Films that contain chlorine: minimum direct gap and ionisation energy

The table below lists the calculated minimum direct gap and ionisation energy of 12 films that contain chlorine. All values were obtained with HSE06 in VASP. The crystal structures used here had been relaxed beforehand with PBE.

| crystal | crystal structure | film | minimum direct gap (eV) | ionisation energy (eV) |
|---|---|---|---|---|
| K2HCl(11-20) | R-3m | 8.6 Å | 3.79 | 4.73 |
| Cd2AsCl(11-20) | P3m1 | 9.0 Å | 1.45 | 5.53 |
| NaCuCl2(11-20) | P3m1 | 8.1 Å | 3.75 | 5.89 |
| CdSbS2Cl(001) | Pnma | 12.8 Å | 1.65 | 5.98 |
| CuCl(11-20) | wurtzite | 7.7 Å | 3.12 | 6.30 |
| Na3ICl2(11-20) | P-3m1 | 8.5 Å | 4.37 | 6.36 |
| CsCl(001) | rock salt | 3.5 Å | 5.45 | 6.56 |
| Cs2GaAgCl6(11-20) | P-3m1 | 14.8 Å | 3.68 | 6.60 |
| Cs2TeCl6(111) | Fm-3m | 6.2 Å | 3.91 | 6.72 |
| KCl(110) | rock salt | 20.3 Å | 5.56 | 6.77 |
| Cs2CdCl4(100) | I4/mmm | 5.4 Å | 5.26 | 6.98 |
| Na3BrCl2(11-20) | P-6m2 | 6.0 Å | 5.15 | 7.09 |

Of all entries, Cd2AsCl(11-20) shows the smallest minimum direct gap, 1.45 eV, and KCl(110) the largest, 5.56 eV. The minimum direct gap and the ionisation energy tend to rise together: a larger minimum direct gap usually comes with a higher ionisation energy. Not every pair follows the rule. For K2HCl(11-20) the minimum direct gap is 3.79 eV and for CdSbS2Cl(001) it is 1.65 eV, yet the ionisation energy of K2HCl(11-20) (4.73 eV) is lower than that of CdSbS2Cl(001) (5.98 eV). The mean minimum direct gap is 4.31 eV for the crystals outside the group of 3 that contain cadmium, and 2.79 eV within that group.